Using WC as implemented in SIESTA 5.4.2, we computed the surface energy and minimum direct gap of 18 films with (110) faces, and the table shows them side by side.

| crystal | crystal structure | film | surface energy (J/m²) | minimum direct gap (eV) |
|---|---|---|---|---|
| InBi(110) | zinc blende | 9.7 Å | 0.342 | 0.3 |
| SnS(110) | Pnma | 7.5 Å | 0.430 | 1.1 |
| NbBO4(110) | I4_1/amd | 8.7 Å | 1.570 | 2.6 |
| TlCuSe2(110) | I-42d | 8.3 Å | 0.374 | 0.2 |
| GeSnTe2(110) | P4/mmm | 6.1 Å | 0.220 | 0.5 |
| ZnF2(110) | rutile | 10.0 Å | 0.570 | 3.4 |
| GaCuSe2(110) | I-42d | 9.9 Å | 0.458 | 1.1 |
| ZnCu2GeSe2S2(110) | Pmn2_1 | 10.0 Å | 0.339 | 1.1 |
| GaAs(110) | zinc blende | 4.0 Å | 0.574 | 1.8 |
| SnS2(110) | I-42d | 11.7 Å | 0.596 | 1.4 |
| LiZnP(110) | half-Heusler | 10.2 Å | 0.780 | 1.4 |
| Sr2SnO4(110) | Cmce | 13.0 Å | 1.207 | 2.2 |
| K2IBr(110) | P4/mmm | 8.9 Å | 0.166 | 3.6 |
| SrTe(110) | rock salt | 11.9 Å | 0.710 | 1.6 |
| CdS(110) | zinc blende | 4.1 Å | 0.412 | 2.3 |
| YVO4(110) | I4_1/amd | 10.1 Å | 0.864 | 2.7 |
| CdCN2(110) | I-42d | 6.9 Å | 0.291 | 3.1 |
| LiAgF2(110) | Pmn2_1 | 8.5 Å | 0.247 | 1.8 |

Set against each other, the minimum direct gaps and surface energies of these crystals scatter without a clear pattern. No other crystal in the table reaches the minimum direct gap of K2IBr(110), 3.6 eV, and none falls below that of TlCuSe2(110), 0.2 eV.